Calculated formation energy, elastic constant C12, volume per atom and elastic constant C44 of crystals of space group Pm-3m

The following table holds results for 9 crystals of space group Pm-3m, namely their formation energy, elastic constant C12, volume per atom and elastic constant C44. These were computed with PBEsol in VASP.

```
crystal,formation energy (eV/atom),C12 (GPa),volume per atom (Å³),C44 (GPa)
Ti4CN3,-1.72,117.3,9.437,186
Hf3InN4,-1.31,118.2,11.780,90
Zr3HfC4,-0.96,107.3,12.607,161
Nb4C3N,-0.78,124.8,10.875,163
V4C3N,-0.70,153.8,8.663,190
Ta3WC4,-0.44,118.4,10.788,181
Cd4Te3Se,-0.29,34.5,25.993,18
Mg3AsH3,-0.05,19.4,16.798,30
Ti3AlGe,0.25,9.2,19.804,15
```

In this table, a higher elastic constant C12 mostly goes along with a higher elastic constant C44. Ti4CN3 and Nb4C3N are one counterexample. The elastic constant C12 of Nb4C3N (124.8 GPa) is higher than that of Ti4CN3 (117.3 GPa), but the elastic constant C44 of Nb4C3N (163 GPa) is lower than that of Ti4CN3 (186 GPa). The two ends of the elastic constant C12 column are V4C3N, whose value of 153.8 GPa is the highest, and Ti3AlGe, whose value of 9.2 GPa is the lowest. Taken together, the 5 crystals in the table that contain carbon have a mean elastic constant C12 of 124.3 GPa. For the other crystals, the mean is 45.3 GPa. Although Hf3InN4 and Ta3WC4 are close in elastic constant C12 (118.2 GPa and 118.4 GPa), their elastic constant C44 is clearly not the same, at 90 GPa for Hf3InN4 and 181 GPa for Ta3WC4.